### Results for crystals that contain magnesium: effective electron mass and band gap

I computed the effective electron mass and band gap for 15 crystals that contain magnesium with mBJ, using VASP, and collect the results in the following table. The structures used here had already been relaxed with r2SCAN. Whether all of these crystals can be made is not something these calculations show, and some exist only on paper.

<table>
<tr><th>crystal</th><th>structure</th><th>electron mass (mₑ)</th><th>band gap (eV)</th></tr>
<tr><td>CaMgNCl</td><td>I-4m2</td><td>0.33</td><td>2.6</td></tr>
<tr><td>MgZn2SeS2</td><td>I-4m2</td><td>0.27</td><td>3.5</td></tr>
<tr><td>MgWO4</td><td>P2/c</td><td>2.76</td><td>4.2</td></tr>
<tr><td>MgZnGa4O8</td><td>F-43m</td><td>0.36</td><td>4.9</td></tr>
<tr><td>MgZnCd2O4</td><td>P1</td><td>0.35</td><td>2.2</td></tr>
<tr><td>LaLuMgO4</td><td>I4mm</td><td>1.43</td><td>4.3</td></tr>
<tr><td>MgSc2Se4</td><td>spinel</td><td>0.60</td><td>1.9</td></tr>
<tr><td>Mg2GeSnO6</td><td>R3</td><td>0.42</td><td>5.1</td></tr>
<tr><td>MgCdGePbO6</td><td>R3</td><td>0.33</td><td>1.6</td></tr>
<tr><td>Mg2PbTe2Se</td><td>Imm2</td><td>0.75</td><td>2.0</td></tr>
<tr><td>MgZn4CdO6</td><td>P2/m</td><td>0.31</td><td>2.5</td></tr>
<tr><td>Mg3P2</td><td>P-3m1</td><td>0.37</td><td>1.9</td></tr>
<tr><td>MgS</td><td>P6_3mc</td><td>0.34</td><td>5.1</td></tr>
<tr><td>CaMgGe4O10</td><td>P1</td><td>0.44</td><td>4.7</td></tr>
<tr><td>Mg3ZnCd4O8</td><td>P1</td><td>0.37</td><td>2.5</td></tr>
</table>

In this table MgWO4 has the largest effective electron mass, 2.76 mₑ, and MgZn2SeS2 the smallest, 0.27 mₑ. In this table I find no clear relation between the effective electron mass and the band gap.